Crystals of three elements: volume per atom and band gap

For 7 crystals of three elements, the volume per atom and band gap were calculated with PBEsol0 in the unnamed plane-wave code. The values are given below. Mean atomic masses are taken from the formulas, not from the calculations.

| crystal | volume per atom (Å³) | band gap (eV) | mean atomic mass (u) |
|---|---|---|---|
| Ba2SnO4 (I4/mmm) | 15.9 | 5.35 | 65 |
| HfPb3O8 (Immm) | 13.2 | 2.28 | 77 |
| HfPbO4 (I4_1md) | 12.9 | 3.20 | 75 |
| Hf3PbO8 (Immm) | 12.6 | 3.94 | 73 |
| BiFeO3 (R3c) | 12.1 | 4.18 | 63 |
| HfZnO3 (R-3) | 11.3 | 6.53 | 58 |
| ZnSnO3 (R-3) | 11.1 | 4.22 | 46 |

A higher mean atomic mass tends to go with a larger volume per atom, though not in every case. HfPbO4 and Ba2SnO4 run against this. HfPbO4 has the higher mean atomic mass (75 u against 65 u), but its volume per atom, 12.9 Å³, is smaller than the 15.9 Å³ of Ba2SnO4. The volume per atom of Ba2SnO4, 15.9 Å³, is the largest volume per atom in the table. At the other end stands ZnSnO3 with 11.1 Å³.